## Comparing density and maximum zone-centre phonon frequency without LO shift in crystals of three elements

Each row is one of 11 crystals of three elements, with its density and maximum zone-centre phonon frequency without LO shift as calculated with SevenNet-l3i5 in SevenNet 0.13.0.

```
crystal           structure  density (g/cm³)  max. phonon at Γ, no LO shift (cm⁻¹)
PdPtSi             P6_3/mmc            12.48                                   349
Cr3Fe3Sn2              Amm2             8.48                                   280
VAlCo2              Heusler             6.82                                   241
GaSbTe3                Immm             6.29                                   127
HfTi3O8                C2/m             5.57                                   763
Zn5CuO6                P3m1             5.47                                   511
WSiO5                  I4mm             4.50                                  1019
KPbF3      cubic perovskite             4.44                                   196
RbCuSe         half-Heusler             4.37                                   159
Ca5Zn2O7               C2/m             4.04                                   472
TaSbSe5                Cmcm             3.75                                   273
```

If we look down the maximum zone-centre phonon frequency without LO shift column, WSiO5 has the highest maximum zone-centre phonon frequency without LO shift, 1019 cm⁻¹, while GaSbTe3 has the lowest maximum zone-centre phonon frequency without LO shift, 127 cm⁻¹. As for maximum zone-centre phonon frequency without LO shift and density, I can't see a clear link between them in these numbers. The 4 crystals that contain oxygen have a mean maximum zone-centre phonon frequency without LO shift of 691 cm⁻¹, and the rest a mean of 232 cm⁻¹.